The density and mean nearest-neighbour distance given here for 9 crystals that contain carbon were obtained by calculation, with PBEsol as the method and VASP as the code. The mean atomic mass listed here is derived from the formula, not computed by the workflow.

| crystal | density (g/cm³) | mean nearest-neighbour distance (Å) | mean atomic mass (u) |
|---|---|---|---|
| Ge2Te6C (C222) | 4.46 | 2.4017 | 103 |
| Ta3W2C5 (R-3m) | 15.09 | 2.1916 | 97 |
| Ta3NbC3 (R3m) | 13.12 | 2.1829 | 96 |
| ErZrC2 (R-3m) | 8.59 | 2.3674 | 71 |
| Zr2MoCN2 (P3m1) | 7.76 | 2.2093 | 53 |
| GeC (P3m1) | 5.67 | 1.8688 | 42 |
| CaGeBC (P4/nmm) | 3.79 | 1.9422 | 34 |
| BaB3C5 (Amm2) | 3.07 | 1.6366 | 26 |
| BC2N (Pmm2) | 3.47 | 1.5441 | 12 |

In general, a higher density goes along with a higher mean atomic mass in these crystals, with some exceptions. One exception is ErZrC2 compared with Ge2Te6C. Although the density of ErZrC2 is higher, at 8.59 g/cm³ against 4.46 g/cm³, its mean atomic mass of 71 u is lower than the 103 u of Ge2Te6C. The lower density of Ge2Te6C compared with ErZrC2 comes from the space its atoms occupy rather than from their mass. Its volume per atom is 38.2 Å³, compared with 13.6 Å³ for ErZrC2, and this outweighs the heavier atoms.